Computed formation energy and mean nearest-neighbour distance of selected crystals that contain aluminium

Using PET-OMAD-S in UPET 0.3.1, I worked out the formation energy and mean nearest-neighbour distance for 9 crystals that contain aluminium, and these calculated values make up the table below.

```
crystal     structure  formation energy (eV/atom)  mean nearest-neighbour distance (Å)
Sc2AlInN4        P2/m                      −1.247                                2.175
Li2AlBS4          I-4                      −1.043                                2.097
Ga3AlN4            Cm                      −0.830                                1.921
AlGa7N8          P3m1                      −0.719                                1.935
Al2AsP         Pmc2_1                      −0.495                                2.389
AlGaAsN          Pmm2                      −0.394                                2.096
Al2In2SbP3       Amm2                      −0.252                                2.462
AlGaInSb2P     C222_1                      −0.164                                2.554
AlGa3Sb4           Cm                      −0.121                                2.646
```

Crystals whose mean nearest-neighbour distance is larger mostly turn out to have a higher formation energy as well. One exception concerns Sc2AlInN4 and AlGa7N8. The mean nearest-neighbour distance is larger for Sc2AlInN4 (2.175 Å) than for AlGa7N8 (1.935 Å), while the formation energy of Sc2AlInN4, at −1.247 eV/atom, is lower than that of AlGa7N8, at −0.719 eV/atom. Of the crystals in the table, AlGa3Sb4 has the highest formation energy (−0.121 eV/atom) and Sc2AlInN4 has the lowest formation energy (−1.247 eV/atom). It should be remembered that these calculations cannot tell us whether every one of these crystals can be made. Some are known only on paper.